# Computed surface energy, mean nearest-neighbour distance, electron affinity and band gap of films with (010) faces

Below are the surface energy, mean nearest-neighbour distance, electron affinity and band gap of 7 films with (010) faces. All values were calculated with PBE+D3 using CP2K.

```
crystal        crystal structure    film  surface energy (J/m²)  mean nearest-neighbour distance (Å)  electron affinity (eV)  band gap (eV)
GaIn2Sb3(010)               Imm2  13.5 Å                    0.5                                2.761                   4.141           0.26
In3Sb2As(010)               Imm2   6.9 Å                    0.5                                2.757                   4.265           0.41
Hg3SeS2(010)                  Cm   6.3 Å                    0.4                                2.556                   4.641           0.85
ZnHg2Te3(010)               Imm2   6.9 Å                    0.3                                2.728                   3.785           1.18
Li2AgBr3(010)               C2/m   6.0 Å                    0.5                                2.646                   3.431           2.65
SrCO3(010)                  Pnma  10.3 Å                    1.0                                1.542                   2.381           3.61
CaMgF4(010)                 Cmmm   3.6 Å                    0.8                                2.107                   3.165           3.68
```

With 4.641 eV, Hg3SeS2(010) has the largest electron affinity listed, while SrCO3(010) has the smallest at 2.381 eV. Where the band gap is larger, the electron affinity tends to be smaller. Against the tendency, Hg3SeS2(010) has a larger band gap than GaIn2Sb3(010) (0.85 eV against 0.26 eV) and still an electron affinity that is larger, 4.641 eV against 4.141 eV.